Using PBE in GPAW 26.7.0, the work function, mean nearest-neighbour distance and surface energy were calculated for 13 films with (100) faces that contain molybdenum, and the results are tabulated below.

```
crystal          crystal structure    film  work function (eV)  mean nearest-neighbour distance (Å)  surface energy (J/m²)
WMoSi4(100)                 P4/nmm   4.8 Å               4.838                                 2.55                   2.59
CoNiCuMo(100)                I-4m2   7.2 Å               4.710                                 2.45                   2.37
W2MoSi6(100)                  C2/m   3.9 Å               4.492                                 2.52                   2.34
WMoSi2Ge2(100)                C2/m  12.1 Å               4.467                                 2.62                   1.85
TiMoSi2Ge2(100)                 C2   8.4 Å               4.355                                 2.56                   1.47
W3Mo2(100)                    C2/m  13.0 Å               4.327                                 2.65                   3.38
Nb2W2Mo(100)                  C2/m   6.6 Å               4.259                                 2.64                   3.49
Ni2WMo2(100)                  C2/m  15.9 Å               4.245                                 2.57                   2.75
MoSiGe(100)                   Cmmm   7.0 Å               4.234                                 2.58                   1.84
W2Mo3(100)                    C2/m  12.9 Å               4.114                                 2.64                   3.03
W2Mo(100)                     C2/m   9.5 Å               4.046                                 2.67                   3.62
WMo(100)                      Cmmm   9.5 Å               4.017                                 2.66                   3.60
TiMo(100)                     Cmmm   9.5 Å               3.667                                 2.62                   2.43
```

The surface energy of W2Mo(100) is the highest in the table, at 3.62 J/m², and that of TiMoSi2Ge2(100) the lowest, at 1.47 J/m². The mean nearest-neighbour distance and the surface energy broadly move together: crystals with a larger mean nearest-neighbour distance generally have a higher surface energy.

Compare WMoSi2Ge2(100) with WMoSi4(100): the mean nearest-neighbour distance is 2.62 Å against 2.55 Å, so larger for WMoSi2Ge2(100), while the surface energy of WMoSi2Ge2(100) is lower, 1.85 J/m² against 2.59 J/m². Averaged over the 3 crystals that contain germanium, the surface energy is 1.72 J/m². The remaining crystals average 2.96 J/m².